Films with (11-20) faces: surface energy, electron affinity and minimum direct gap

The table below lists the surface energy, electron affinity and minimum direct gap of 11 films with (11-20) faces, as calculated with PBEsol in VASP 6.6.1.

```
crystal          crystal structure    film  surface energy (J/m²)  electron affinity (eV)  minimum direct gap (eV)
Al3AsN2(11-20)                P3m1   6.5 Å                   0.69                   4.080                      0.5
Ga3AlAs4(11-20)               P3m1   6.0 Å                   0.68                   4.556                      0.8
NaBiTe2(11-20)                 R3m  10.5 Å                   0.05                   3.986                      1.0
CaScTlN2(11-20)                R3m   5.1 Å                   1.44                   2.557                      1.2
Ga3As2P(11-20)                P3m1   9.9 Å                   0.73                   4.320                      1.2
CdPb3Te4(11-20)               R-3m   4.5 Å                   0.22                   3.804                      1.2
MgSiN2(11-20)                 P3m1  10.8 Å                   0.91                   2.938                      1.6
AlIn4P5(11-20)                 R3m   4.1 Å                   0.59                   3.712                      2.0
BaHfS3(11-20)                 P3m1   4.4 Å                   0.21                   2.641                      2.8
ScGaO3(11-20)                  R3c  10.3 Å                   1.36                   3.792                      3.2
CsClO3(11-20)                  R3m   6.3 Å                   0.14                   0.997                      5.5
```

- In general, a larger electron affinity goes together with a smaller minimum direct gap.
- Compare ScGaO3(11-20) with CaScTlN2(11-20). The electron affinity is larger for ScGaO3(11-20) (3.792 eV, against 2.557 eV), while the minimum direct gap of ScGaO3(11-20) is larger (3.2 eV, against 1.2 eV).
- Of the crystals listed, CsClO3(11-20) has the largest minimum direct gap, 5.5 eV, and Al3AsN2(11-20) the smallest, 0.5 eV.
- Of the crystals in the table, 3 contain arsenic. Their mean minimum direct gap is 0.8 eV, and that of the others 2.3 eV.